Films that contain silicon: work function, mean nearest-neighbour distance and surface energy

I calculated the work function, mean nearest-neighbour distance and surface energy of 9 films that contain silicon with r2SCAN in the unnamed plane-wave code, and the results are in the table below.

<table>
<tr><th>crystal</th><th>crystal structure</th><th>film</th><th>work function (eV)</th><th>mean nearest-neighbour distance (Å)</th><th>surface energy (J/m²)</th></tr>
<tr><td>TiPtSi(010)</td><td>Pnma</td><td>9.5 Å</td><td>4.7</td><td>2.456</td><td>2.420</td></tr>
<tr><td>ZrSi(001)</td><td>Pnma</td><td>10.6 Å</td><td>3.9</td><td>2.575</td><td>2.394</td></tr>
<tr><td>Zr3Ti3SiGe2(10-10)</td><td>P-62m</td><td>18.2 Å</td><td>3.5</td><td>2.665</td><td>2.252</td></tr>
<tr><td>CeCo2Si2(100)</td><td>I4/mmm</td><td>7.8 Å</td><td>4.1</td><td>2.352</td><td>1.923</td></tr>
<tr><td>NiPdSi2(010)</td><td>Pmn2_1</td><td>21.5 Å</td><td>4.9</td><td>2.335</td><td>1.800</td></tr>
<tr><td>PtSi(001)</td><td>Pnma</td><td>8.9 Å</td><td>4.9</td><td>2.394</td><td>1.614</td></tr>
<tr><td>LaNiSi(100)</td><td>I4_1md</td><td>4.2 Å</td><td>2.6</td><td>2.458</td><td>1.337</td></tr>
<tr><td>NiSi2(100)</td><td>I4/mcm</td><td>5.5 Å</td><td>4.9</td><td>2.266</td><td>1.164</td></tr>
<tr><td>BaSi2(001)</td><td>P4_332</td><td>11.7 Å</td><td>3.0</td><td>2.683</td><td>0.791</td></tr>
</table>

Of all the crystals here, BaSi2(001) has the largest mean nearest-neighbour distance (2.683 Å), while NiSi2(100) has the smallest (2.266 Å). Looking down the columns, the crystals with the larger work function usually have the smaller mean nearest-neighbour distance. This does not hold for Zr3Ti3SiGe2(10-10) and LaNiSi(100). Although Zr3Ti3SiGe2(10-10) has a larger work function, 3.5 eV against 2.6 eV, its mean nearest-neighbour distance of 2.665 Å is larger than the 2.458 Å of LaNiSi(100).